This data set contains 11 crystals that contain arsenic. For each, VASP 6.6.1 with PBEsol provides the calculated maximum zone-centre phonon frequency without LO shift, elastic constant C12 and elastic constant C11. Some of these crystals exist only on paper, and the calculations do not show whether all of them can be made.

```
crystal,structure,"max. phonon at Γ, no LO shift (cm⁻¹)",C12 (GPa),C11 (GPa)
CaAuAs,half-Heusler,210,56,97
RbZn4As3,P4/mmm,226,17,92
Ga2SbAs,P3m1,250,40,105
NbAs,WC type,265,100,244
BaCa2AsP,P4mm,322,11,55
In5AsP4,I-4,333,43,99
Al2Ga2Sb3As,R3m,350,41,94
Al2GaAs2N,I-4m2,461,62,178
K2Be2AsP,P-6m2,588,30,131
Al3InAs2N2,P-4m2,598,88,189
HgAs2O6,P-31m,704,146,299
```

The table's highest elastic constant C12 belongs to HgAs2O6 (146 GPa), its lowest to BaCa2AsP (11 GPa). A higher elastic constant C11 generally goes with a higher elastic constant C12 in this table. The tendency does not hold for K2Be2AsP and CaAuAs. Although K2Be2AsP has a higher elastic constant C11 (131 GPa, against 97 GPa for CaAuAs), its elastic constant C12 of 30 GPa is lower than the 56 GPa of CaAuAs. The mean elastic constant C12 is 28 GPa among the 3 crystals that contain phosphorus and 69 GPa among the others.